# The formation energy and basal-plane phonon-limited resistivity at 300 K of crystals of space group P-6m2 that contain nitrogen

We calculated the formation energy and basal-plane phonon-limited resistivity at 300 K for 17 crystals of space group P-6m2 that contain nitrogen with r2SCAN in the unnamed plane-wave code. The results are given in the table. Whether all of these crystals can actually be made was not settled by the calculations, and some of them exist only on paper.

| crystal | formation energy (eV/atom) | basal-plane phonon-limited resistivity at 300 K (μΩ cm) |
|---|---|---|
| Ti2W3N5 | -0.958 | 40.7 |
| Zr2Ta2VN5 | -1.329 | 35.0 |
| Ti2Ta2VN5 | -1.410 | 60.3 |
| HfNb5N6 | -1.388 | 27.1 |
| NbW2CN2 | -0.656 | 16.4 |
| TiNb2N3 | -1.421 | 43.4 |
| HfTaN2 | -1.526 | 41.4 |
| TaNb5N6 | -1.303 | 21.4 |
| Nb4VC2N3 | -0.894 | 35.3 |
| TaNbCN | -0.824 | 25.9 |
| Nb5MoN6 | -1.123 | 35.2 |
| Nb4WC2N3 | -0.914 | 22.6 |
| TiMo2CN2 | -0.878 | 22.4 |
| VWN2 | -0.834 | 17.9 |
| TaMo2CN2 | -0.702 | 17.1 |
| ZrNbN2 | -1.570 | 46.9 |
| V2CN | -0.874 | 28.8 |

Of all entries, Ti2Ta2VN5 had the highest basal-plane phonon-limited resistivity at 300 K (60.3 μΩ cm) and NbW2CN2 the lowest basal-plane phonon-limited resistivity at 300 K (16.4 μΩ cm). Crystals with a higher basal-plane phonon-limited resistivity at 300 K mostly had a lower formation energy, though the tendency was not strict. Comparing V2CN with TaNb5N6 gave a counterexample. The basal-plane phonon-limited resistivity at 300 K of V2CN, 28.8 μΩ cm, was higher than that of TaNb5N6, 21.4 μΩ cm, whereas its formation energy, -0.874 eV/atom, was higher than the -1.303 eV/atom found for TaNb5N6. We split the table into the 4 crystals that contain titanium and the others. The mean basal-plane phonon-limited resistivity at 300 K was 41.7 μΩ cm for the first group and 28.5 μΩ cm for the second. With a basal-plane phonon-limited resistivity at 300 K of 40.7 μΩ cm, Ti2W3N5 was close to HfTaN2 at 41.4 μΩ cm. Their formation energies, however, were clearly apart, at -0.958 eV/atom and -1.526 eV/atom.